The table lists 12 crystals of three elements together with their density and density of states near the Fermi level. All values were calculated with PBEsol in VASP.

```
crystal,structure,density (g/cm³),DOS within 0.2 eV of the Fermi level (states/eV per atom)
Sr2CaN2,I4/mmm,3.7,0.7
ReWS6,P4/mmm,4.7,0.8
Cd4SnS5,R-3m,5.9,0.1
Al5Fe2Ni3,C2/m,6.1,0.5
MoGeC2,P3m1,6.5,0.4
CuSnO3,R-3,6.8,0.5
TaNb3P4,Pmmm,7.7,0.7
BaRh2Sb2,I4/mmm,8.1,0.7
LaRh2Ge2,I4/mmm,8.9,0.5
ZrHfFe4,F-43m,10.0,0.9
Ta3Al5W2,P4/mmm,10.9,0.6
WMoN,I-4m2,13.7,0.6
```

Sorting by the density does not put the density of states near the Fermi level in any clear order. The two quantities appear unrelated here.